Surface energy and work function in films that contain palladium

This table gives surface energy and work function for 10 films that contain palladium, all values calculated with PBE in GPAW 26.7.0.

```
crystal          crystal structure    film  surface energy (J/m²)  work function (eV)
AuPd(11-20)                   R-3m   7.2 Å                    1.2               4.890
PdRuGe2(010)                Pmn2_1  17.4 Å                    1.9               4.689
NbPd2MoSi2(100)             Pmn2_1   3.7 Å                    1.9               4.656
Ag3Pd(111)              Cu3Au type  11.8 Å                    0.8               4.603
PdTe(11-20)              NiAs type   4.2 Å                    0.4               4.314
AuPdSn2(10-10)               P-3m1  11.0 Å                    0.7               4.216
CaPd2As2(100)               I4/mmm   8.7 Å                    0.7               4.141
MgPd(110)                CsCl type   6.8 Å                    1.1               4.082
CaPd2Ge2(100)               I4/mmm   8.7 Å                    0.9               4.045
HfPdSi(001)                   Pnma  11.4 Å                    2.3               3.853
```

The work function ranges from 3.853 eV for HfPdSi(001) to 4.890 eV for AuPd(11-20). Work function and surface energy are not clearly related in these crystals.